### Results for point defects in crystals that contain lanthanum: maximum gap near the Fermi level and maximum atomic spin moment

Each row of the table is one of 9 point defects in crystals that contain lanthanum, with its maximum gap near the Fermi level and maximum atomic spin moment as obtained from vdW-DF-cx calculations in SIESTA 5.4.2. The calculations start from structures that were relaxed earlier with r2SCAN.

| crystal | crystal structure | defect | max. gap near the Fermi level (eV) | max. spin moment of an atom (μB) |
|---|---|---|---|---|
| LaYAl2O6 | Imm2 | Al vacancy, cell of 39 atoms | 3.89 | 0.424 |
| LaTaSi2O8 | I-4m2 | La vacancy, cell of 47 atoms | 3.17 | 0.256 |
| Ba2LaNbO6 | I4/m | Ba-on-La antisite, cell of 40 atoms | 3.13 | 0.134 |
| LaVO4 | I4_1/amd | Ti-doped, cell of 36 atoms | 3.03 | 0.160 |
| La2Si2O7 | P2_1/m | 12.5% Bi | 2.80 | 0.276 |
| LaAlO3 | R-3c | 12.5% Pb | 2.26 | 0.273 |
| RbLaS2 | R-3m | P-doped, cell of 28 atoms | 1.71 | 0.598 |
| NaLaW2O8 | I-4 | W vacancy (site 1 of 2), cell of 23 atoms | 1.54 | 0.480 |
| LiLa2FeO6 | R-3 | Ir-doped, cell of 40 atoms | 0.35 | 2.198 |

- Of the crystals in the table, Ir-doped LiLa2FeO6 has the largest maximum atomic spin moment, at 2.198 μB, and the Ba-on-La antisite in Ba2LaNbO6 has the smallest, at 0.134 μB.
- Across most of the table, the crystals with a larger maximum gap near the Fermi level are the ones with a smaller maximum atomic spin moment.
- Ti-doped LaVO4 and the Al vacancy in LaYAl2O6 are one counterexample. The maximum gap near the Fermi level of the Al vacancy in LaYAl2O6 (3.89 eV) is larger than that of Ti-doped LaVO4 (3.03 eV), but the maximum atomic spin moment of the Al vacancy in LaYAl2O6 (0.424 μB) is larger than that of Ti-doped LaVO4 (0.160 μB).